**Crystals of three elements, bulk modulus and elastic constant C44**

Below are bulk modulus and elastic constant C44 for 8 crystals of three elements. The values were computed with MACE-MPA-0, using MACE 0.3.16. The column of mean atomic mass follows directly from each formula.

| crystal | structure | bulk modulus (GPa) | mean atomic mass (u) | C44 (GPa) |
|---|---|---|---|---|
| ScSi4Sn3 | Pm-3m | 66 | 64.2 | 6.0 |
| Co3Ni4Cu3 | P4mm | 176 | 60.2 | 116.9 |
| Ni3Pd3Sb2 | I-4m2 | 141 | 92.4 | 60.2 |
| FeAuPt2 | P4/mmm | 202 | 160.7 | 79.8 |
| LuPdGe | P6_3mc | 112 | 118.0 | 44.1 |
| FePdPt2 | P4/mmm | 219 | 138.1 | 114.3 |
| LiNiSn2 | P-3m1 | 37 | 75.8 | 26.1 |
| AlIn2Sb3 | I-4m2 | 44 | 103.7 | 26.8 |

As a tendency, elastic constant C44 is higher in crystals whose bulk modulus is higher. The tendency does not hold for ScSi4Sn3 and LiNiSn2. Although the bulk modulus of ScSi4Sn3 (66 GPa) is higher than that of LiNiSn2 (37 GPa), its elastic constant C44 (6.0 GPa) is lower than that of LiNiSn2 (26.1 GPa). Co3Ni4Cu3 has the highest elastic constant C44 in the table (116.9 GPa), ScSi4Sn3 the lowest (6.0 GPa).